For 12 films with (110) faces, the surface energy and mean nearest-neighbour distance were calculated with rigid-ion Morse using LAMMPS 22 Jul 2025, and the results are collected in the table below.

```
crystal        crystal structure    film  surface energy (J/m²)  mean nearest-neighbour distance (Å)
BaO(110)               rock salt  11.7 Å                  0.997                                 2.72
Ca4ZnO5(110)                I4/m  21.1 Å                  1.254                                 2.24
MgZn4O5(110)              I4/mmm   8.5 Å                  1.026                                 2.08
NiO(110)               rock salt   7.4 Å                  2.071                                 2.04
ZrO2(110)               I4_1/amd   5.6 Å                  2.637                                 2.02
Li2O(110)           antifluorite  13.1 Å                  0.927                                 1.98
SnO2(110)                   Pbcn   3.7 Å                  1.884                                 1.96
MgO(110)             zinc blende   9.6 Å                  1.278                                 1.95
TiSnO4(110)               I4_1md   4.7 Å                  1.950                                 1.87
Ca2Ge3O8(110)               C2/m   5.1 Å                  1.169                                 1.81
Sc2Si2O7(110)               C2/m  15.4 Å                  1.174                                 1.69
TiSiO4(110)                 Imm2  14.6 Å                  1.325                                 1.64
```

At the top of the range for mean nearest-neighbour distance is BaO(110), with 2.72 Å. At the bottom is TiSiO4(110), with 1.64 Å. In this table there is no clear relation between the surface energy and the mean nearest-neighbour distance.